## Table of lattice parameter a and formation energy for crystals of space group P-43m that contain arsenic

The table lists the lattice parameter a and formation energy of 10 crystals of space group P-43m that contain arsenic, calculated with PET-OMat-S+D3(BJ) in UPET.

```
crystal    a (Å)  formation energy (eV/atom)
In4Sb3As  6.4408                       -0.05
In4SbAs3  6.2272                       -0.12
Al4Sb3As  6.0333                       -0.13
In4AsP3   5.9479                       -0.18
Ga4SbAs3  5.8003                       -0.22
Ga3InAs4  5.7963                       -0.24
Al4SbAs3  5.7931                       -0.30
Ga4As3P   5.6234                       -0.31
Al4As3P   5.6129                       -0.45
Al4AsP3   5.5043                       -0.53
```

Without a single exception, the crystals stand in the same order for formation energy as for lattice parameter a. The extremes of lattice parameter a are In4Sb3As with 6.4408 Å and Al4AsP3 with 5.5043 Å. In the series Al4SbAs3 5.7931 Å, Ga4SbAs3 5.8003 Å, In4SbAs3 6.2272 Å, only one element changes, going down a group, and the lattice parameter a rises at each step.